Here we compare 10 aluminium-doped crystals by their substitution energy and distance to the site's neighbours. All values come from calculations with MACE-MPA-0 in MACE 0.3.16.

```
crystal    crystal structure                             defect  substitution energy (eV)  mean distance to neighbours (Å)
MgZnO2                  P3m1         Al-doped, cell of 32 atoms                     −2.69                             1.82
Si3SnO8                 Immm         Al-doped, cell of 48 atoms                     −0.68                             1.92
ZrSnSe2S2                 Cc         Al-doped, cell of 24 atoms                     −0.68                             2.55
IrSn2               fluorite         Al-doped, cell of 24 atoms                     −0.40                             2.70
ZnSnSb2                I-42d         Al-doped, cell of 32 atoms                     −0.21                             2.71
SiGe2Sn                 P3m1         Al-doped, cell of 36 atoms                     −0.02                             2.50
Ge                      Ia-3         Al-doped, cell of 32 atoms                      0.13                             2.54
Si3Ge2                   R3m         Al-doped, cell of 40 atoms                      0.18                             2.45
Si3H                       –  Al-doped, sheet, cell of 32 atoms                      0.57                             2.44
VSe2                       –  Al-doped, sheet, cell of 36 atoms                      0.78                             2.50
```

The substitution energy does not follow the distance to the site's neighbours in any clear way here. The lowest substitution energy belongs to Al-doped MgZnO2 (−2.69 eV), the highest substitution energy to Al-doped VSe2 (0.78 eV).

The defect energies refer to neutral defects, with atoms exchanged with the pure elements.